Comparison of crystals that contain silver by formation energy, density and mean nearest-neighbour distance

For 11 crystals that contain silver, the table gives the formation energy, density and mean nearest-neighbour distance. These are calculated values, obtained with PET-MAD-S 1.6 in UPET.

```
crystal,structure,formation energy (eV/atom),density (g/cm³),mean nearest-neighbour distance (Å)
Ag2S,Pn-3m,-0.0764,5.153,2.35
Mg2GaAgSe4,Pmn2_1,-0.9978,4.383,2.48
AgBiSe2,R3m,-0.1724,6.319,2.71
AlAg,P2/m,-0.0205,6.788,2.77
Li4InAgSn2,R-3m,-0.3287,5.575,2.81
ScAlAg2,Heusler,-0.3251,6.760,2.84
CdAg2,P6_3/mmc,0.0553,9.377,2.86
Ag3Bi2SbSe6,P-3m1,-0.2849,7.532,2.89
InAg3,P-3m1,0.0262,9.641,2.90
AgSiPb,P6_3/mmc,0.5371,8.668,2.91
ScAg4,I4/m,-0.1860,8.858,2.93
```

The formation energy spans a range from −0.9978 eV/atom for Mg2GaAgSe4 up to 0.5371 eV/atom for AgSiPb, which mark the lowest and highest values in the set. Looking down the table, you will see that a higher formation energy mostly comes with a higher density, although not in every case. There are exceptions, ScAlAg2 among them. Its density (6.760 g/cm³) is higher than that of Ag2S (5.153 g/cm³), while its formation energy (−0.3251 eV/atom) is lower than that of Ag2S (−0.0764 eV/atom). For the 3 entries that contain selenium, the formation energy averages −0.4850 eV/atom. For all other entries the average is −0.0398 eV/atom.